For 16 crystals that contain strontium, I ran PBEsol calculations in VASP and collected the formation energies in the table below. Unlike the other columns, the mean atomic mass comes from the formula, not from the calculations.

| crystal | structure | mean atomic mass (u) | formation energy (eV/atom) |
|---|---|---|---|
| Sr4TiNb2PbO12 | P4/mmm | 49.2 | -2.734 |
| Sr5AlIn4 | P4/mmm | 92.4 | -0.379 |
| Sr2Al2GaGe | Pmm2 | 61.9 | -0.454 |
| SrScGa8 | C2/m | 69.0 | -0.340 |
| SrMg4Si3 | P4/mmm | 33.6 | -0.287 |
| Sr4Bi3Sb4P | I4mm | 124.6 | -0.482 |
| SrLi2Ta2Te7 | I4/mmm | 113.0 | -0.416 |
| SrVAs2 | I4/mmm | 72.1 | -0.712 |
| Sr2ScTaO6 | Amm2 | 49.7 | -3.244 |
| SrAlSi | P-6m2 | 47.6 | -0.417 |
| SrLi2Ta2S7 | I4/mmm | 57.3 | -1.155 |
| SrC2 | P-1 | 37.2 | 0.085 |
| SrCaCd4Sb4 | C2/m | 106.4 | -0.474 |
| BaSrCl2F2 | R-3m | 55.6 | -3.029 |
| Sr2TaAlO6 | P4/mmm | 47.9 | -3.146 |
| Sr2HfTaO6 | P4/mmm | 63.1 | -3.215 |

In this table the mean atomic mass and the formation energy show no clear relation. The mean formation energy is -3.085 eV/atom among the 4 crystals that contain oxygen and -0.672 eV/atom among the others.